The table that follows gathers 9 crystals that contain niobium together with their formation energy and volume per atom. The values are not measured but calculated, with MACE-MPA-0 as implemented in MACE 0.3.16.

| crystal | formation energy (eV/atom) | volume per atom (Å³) |
|---|---|---|
| TaNb4As5 (C2/m) | −0.3264 | 18.24 |
| TaNbAl2O8 (I-4) | −2.9462 | 10.02 |
| ZrNbSi2O8 (P-4m2) | −2.5325 | 10.14 |
| NaNbO2 (P6_3/mmc) | −2.2476 | 11.34 |
| HfNbCN (P4/mmm) | −1.2027 | 11.52 |
| Nb3Pb (Pm-3n) | 0.0782 | 19.35 |
| NbSi7C8 (P3m1) | −0.1918 | 11.05 |
| HfTaNb2C4 (C2/m) | −0.7185 | 11.61 |
| TiNbO4 (P-4m2) | −2.7639 | 10.76 |

A larger volume per atom goes, in most cases, with a higher formation energy. I note an exception in HfNbCN and NbSi7C8. Although HfNbCN has a larger volume per atom (11.52 Å³) than NbSi7C8 (11.05 Å³), its formation energy of −1.2027 eV/atom is lower than the −0.1918 eV/atom found for NbSi7C8. The mean formation energy is −2.6225 eV/atom for the 4 crystals that contain oxygen and −0.4722 eV/atom for all the others.